# Table of crystals that contain nitrogen with their volume per atom and elastic constant C12

Below you'll find volume per atom and elastic constant C12 for 16 crystals that contain nitrogen. These are calculated values (PET-MAD-S 1.6, run in UPET). The mean atomic mass column comes straight from the formula, not from the calculations.

```
crystal      structure  mean atomic mass (u)  volume per atom (Å³)  C12 (GPa)
LiPbN         P4_2/mmc                 76.05                  16.9       35.3
Nb4Ru2CN         P-3m1                 74.97                  13.8      117.6
Hf2VCN2           P3m1                 74.66                  10.9      142.6
Ta2Nb3N5          R-3m                 71.07                  10.8      164.9
Pd2NCl            P4_2                 65.57                  19.1       49.5
Zr3HfN4           R-3m                 63.52                  12.0      110.1
HfTi2CN2          P3m1                 52.37                  10.5      137.2
Y5GaN6            P3m1                 49.86                  16.3      132.0
Sc2AgSnN4        P-6m2                 46.56                  13.8      148.3
Si2PbN4            R3m                 45.63                  10.9      126.8
MgSnN2             R3m                 42.76                  14.1       85.2
Y2ScAlGa4N8       P3m1                 40.04                  13.2       93.3
Al5As2P2N          R3m                 36.07                  19.3       80.1
Y2Sc5N7           R-3m                 35.76                  12.2       79.5
Mg2SiSnN4          I-4                 31.43                  12.2       98.5
ZnSiN2            R-3m                 30.37                   8.5      142.3
```

- There is a general tendency for the elastic constant C12 to be lower where the volume per atom is larger, with some exceptions.
- A case that breaks the pattern is Y5GaN6. Its volume per atom is larger than that of Y2Sc5N7 (16.3 Å³ vs. 12.2 Å³), and still its elastic constant C12 is higher, 132.0 GPa against 79.5 GPa for Y2Sc5N7.
- Of all the crystals listed, Ta2Nb3N5 has the highest elastic constant C12 and LiPbN the lowest elastic constant C12: 164.9 GPa and 35.3 GPa, respectively.